Crystals that contain bromine, calculated band gaps

The table below gives the band gaps of 8 crystals that contain bromine, which I calculated with rSCAN in VASP. Before these calculations, I relaxed all structures with PBE. I did not calculate the mean atomic mass. It follows from the chemical formula.

```
crystal              structure  mean atomic mass (u)  band gap (eV)
CsPbBr3       cubic perovskite                115.96            2.1
LiCuBr2                 P4/mmm                 57.57            0.7
Cs2Pb2Br3Cl3             P-4m2                102.63            2.3
DyBi2BrO4               P4/mmm                 90.55            0.9
Sr2BrN                    R-3m                 67.29            2.3
Cs2Sn2Br3Cl3             P-4m2                 84.93            1.0
Rb6Br4O                   R-3c                 77.13            1.8
Na2BrF                  P4/mmm                 36.22            5.2
```

For these crystals, band gap and mean atomic mass appear unrelated. The band gap ranges from 0.7 eV for LiCuBr2 to 5.2 eV for Na2BrF.